**Table: density, band gap and lattice parameter a for crystals of space group P31m**

This page gives calculated density, band gap and lattice parameter a for 6 crystals of space group P31m. The calculations were done in the unnamed code at the r2SCAN+D4 level. The mean atomic mass in the table comes straight from the formula, not from the calculations.

\begin{tabular}{lrrrr}
\hline
crystal & density (g/cm³) & mean atomic mass (u) & band gap (eV) & a (Å) \\
\hline
Mg3Zn2CdTe6 & 4.7 & 90.1 & 1.9 & 7.75 \\
In6As5N & 5.8 & 89.8 & 0.0 & 7.20 \\
Mg3Zn2CdSe6 & 4.3 & 65.8 & 2.2 & 7.19 \\
Mg3Zn2CdSe3S3 & 3.8 & 54.1 & 2.4 & 7.03 \\
MgZn3Cd2O6 & 5.7 & 45.1 & 1.1 & 5.80 \\
B6P5N & 3.1 & 19.5 & 1.0 & 5.34 \\
\hline
\end{tabular}

Mg3Zn2CdTe6 comes out with the largest lattice parameter a, at 7.75 Å, while B6P5N has the smallest lattice parameter a, at 5.34 Å. The order by lattice parameter a and the order by mean atomic mass match completely for every crystal in the table.